# Calculated mean nearest-neighbour distance and density for crystals that contain lutetium

Values of mean nearest-neighbour distance and density for 19 crystals that contain lutetium are given below. They were computed with UPET using PET-MAD-S 1.6. The mean atomic mass listed for each crystal follows directly from its formula.

| crystal | structure | mean nearest-neighbour distance (Å) | mean atomic mass (u) | density (g/cm³) |
|---|---|---|---|---|
| Lu6CdAu | Pm-3 | 2.9680 | 169.9 | 11.4 |
| LuTaZnPt | P4mm | 2.8038 | 154.1 | 14.2 |
| LuAuGe | P6_3mc | 2.7041 | 148.2 | 12.5 |
| Lu3Ru2 | P6_3/m | 2.7660 | 145.4 | 10.9 |
| NaLuRhSb | F-43m | 2.9163 | 105.7 | 9.2 |
| NaLuRhSb | P4_222 | 2.8934 | 105.7 | 8.4 |
| LuInCu2 | Heusler | 2.8106 | 104.2 | 10.1 |
| LuGa3 | Cu3Au type | 2.9380 | 96.0 | 8.9 |
| LuCuSeS | I4_1md | 2.4696 | 87.4 | 7.2 |
| LaLuO3 | Pnma | 2.2315 | 72.4 | 8.3 |
| LuCu2Si2 | I4/mmm | 2.4578 | 71.6 | 8.0 |
| LuTaO4 | C2/c | 1.9525 | 70.0 | 9.9 |
| LuGaN2 | P4/mmm | 2.2609 | 68.2 | 9.8 |
| LuTa4AgO12 | P-1 | 1.9135 | 66.6 | 8.2 |
| NaLuS2 | R-3m | 2.7377 | 65.5 | 5.1 |
| Lu2Ge2O5 | P-3m1 | 2.2633 | 63.9 | 6.7 |
| LuGaO3 | P6_3/mmc | 1.9796 | 58.5 | 8.2 |
| LaLuF6 | P2/m | 2.2651 | 53.5 | 5.7 |
| LuAlO3 | R3c | 1.9364 | 50.0 | 8.3 |

In most cases, the higher the mean atomic mass, the larger the mean nearest-neighbour distance. The tendency does not hold for LuAuGe compared with LuGa3. Although LuAuGe has the higher mean atomic mass (148.2 u, against 96.0 u for LuGa3), its mean nearest-neighbour distance of 2.7041 Å is smaller than the 2.9380 Å of LuGa3. The tendency also fails for LaLuO3 relative to NaLuS2. With mean atomic mass values of 72.4 u and 65.5 u, LaLuO3 has the higher mean atomic mass, whereas its mean nearest-neighbour distance of 2.2315 Å is smaller than the value of 2.7377 Å for NaLuS2.